# Calculated minimum optical phonon frequency, Young's modulus and mean nearest-neighbour distance for crystals that contain copper

Calculations with PET-OMat-S in UPET give the minimum optical phonon frequency, Young's modulus and mean nearest-neighbour distance of 16 crystals that contain copper. The table collects the results.

```
crystal            min. optical phonon at Γ (cm⁻¹)  Young's modulus (GPa)  mean nearest-neighbour distance (Å)
InCu6Bi (Pmm2)                                66.6                     89                               2.6041
CuAuPd4Sn2 (Amm2)                             45.7                     65                               2.7813
Li2FeCuO4 (I-4m2)                            179.0                    202                               1.9925
CrCuTe2 (P-3m1)                               58.0                     43                               2.7839
K3Na3Cu6As4 (Cm)                              42.2                     28                               2.7065
CoNiCu (C2/m)                                105.9                    201                               2.4364
InCu4Bi (F-43m)                               67.3                     54                               2.7384
Al2NiCu4 (R3m)                                55.7                    119                               2.5274
Ce4CdCu2Au (Pmmm)                             28.7                     83                               2.9470
MgCuSe2 (Pmn2_1)                              43.5                     19                               2.4419
Ni4Cu5Sn3 (P3m1)                              43.9                     75                               2.5895
CoCuAgSn (Pmmm)                               70.8                     95                               2.6771
Cu3AgAs4S4 (Pm)                               31.6                     61                               2.3079
NiCu6Pt (P4/mmm)                             101.5                    154                               2.5404
CaV4CuO12 (P-1)                               39.2                     61                               1.7789
ZnCu6 (C2/m)                                  94.4                    116                               2.5581
```

Crystals with a higher Young's modulus tend to have a higher minimum optical phonon frequency as well. The rule is not strict. Compare Ce4CdCu2Au and CrCuTe2. The Young's modulus of Ce4CdCu2Au is higher, at 83 GPa against 43 GPa. Yet its minimum optical phonon frequency is lower: 28.7 cm⁻¹ against 58.0 cm⁻¹. At the top of the range lies Li2FeCuO4, with a Young's modulus of 202 GPa. At the bottom lies MgCuSe2, with 19 GPa.